Summary of minimum direct gaps for crystals of space group C2/m

This table holds calculated minimum direct gaps for 12 crystals of space group C2/m, obtained with rev-vdW-DF2 in CP2K. The structures had been relaxed beforehand with PBE+D3(BJ). The mean atomic mass needed no calculation beyond the formula.

```
crystal,minimum direct gap (eV),mean atomic mass (u)
Li2Nb4O11,2.6,33.0
ZnPS3,2.4,38.5
ZrHfN2Cl2,2.3,61.4
PtSnS4,1.3,73.7
WMoSe4,1.2,99.3
PtSnSe2S2,0.9,89.3
Hf3Se2S4,0.9,91.3
Zr2HfS6,0.9,61.5
ZrHf2Se2S4,0.8,81.6
Pt2SnSe6,0.8,109.2
As2Se3,0.6,77.4
ZrHf2Se6,0.3,102.4
```

The minimum direct gap ranged from 0.3 eV for ZrHf2Se6 to 2.6 eV for Li2Nb4O11. Crystals with a higher mean atomic mass mostly had a smaller minimum direct gap. A counterexample was WMoSe4 compared with As2Se3. Its mean atomic mass of 99.3 u exceeded the 77.4 u of As2Se3, but its minimum direct gap of 1.2 eV was larger than the 0.6 eV of As2Se3. Another pair that did not follow the tendency was Hf3Se2S4 and ZrHf2Se2S4. Hf3Se2S4 had the higher mean atomic mass (91.3 u versus 81.6 u), but its minimum direct gap was larger, at 0.9 eV against 0.8 eV. Averaged over the 7 crystals that contain selenium, the minimum direct gap was 0.8 eV, compared with 1.9 eV for the others.